LAMMPS 22 Jul 2025 calculations at the EAM level supplied the elastic constant C44, minimum optical phonon frequency and elastic constant C33 of the 14 crystals that contain palladium collected here.

```
crystal	structure	C44 (GPa)	min. optical phonon at Γ (cm⁻¹)	C33 (GPa)
CoNi6Pd	P4/mmm	103	128.3	216.4
FeCo2Pd	P4mm	99	122.6	179.9
Fe2PdPt	P4/mmm	91	113.8	199.3
FePd6Pt	P4/mmm	86	96.3	242.5
Fe9Pd2Pt	P4/mmm	82	76.6	159.1
NiPdPt	P3m1	53	72.4	310.1
FePd4Pt3	I4/mmm	96	71.1	312.5
CoNi2Pd	P3m1	45	70.3	245.4
Fe5Co2Pd3	P4/mmm	95	60.1	171.3
CoNi2Pd2	R3m	47	57.2	260.9
Au5Pd3	I4/mmm	53	56.4	198.9
Co2Ni2PdPt3	P4mm	91	51.1	236.0
FeCo2Pd4	R-3m	52	45.3	303.4
Fe3Pd	P-3m1	36	19.4	212.1
```

Of all the crystals listed, CoNi6Pd has the highest minimum optical phonon frequency (128.3 cm⁻¹) and Fe3Pd the lowest minimum optical phonon frequency (19.4 cm⁻¹). Where the minimum optical phonon frequency is higher, the elastic constant C44 is usually higher too. The rule does not hold for every pair. Fe9Pd2Pt has a higher minimum optical phonon frequency than Fe5Co2Pd3 (76.6 cm⁻¹ against 60.1 cm⁻¹), yet a lower elastic constant C44 (82 GPa against 95 GPa). The minimum optical phonon frequency of NiPdPt is 72.4 cm⁻¹, almost that of FePd4Pt3, 71.1 cm⁻¹. Their elastic constants C44, 53 GPa and 96 GPa, are clearly apart.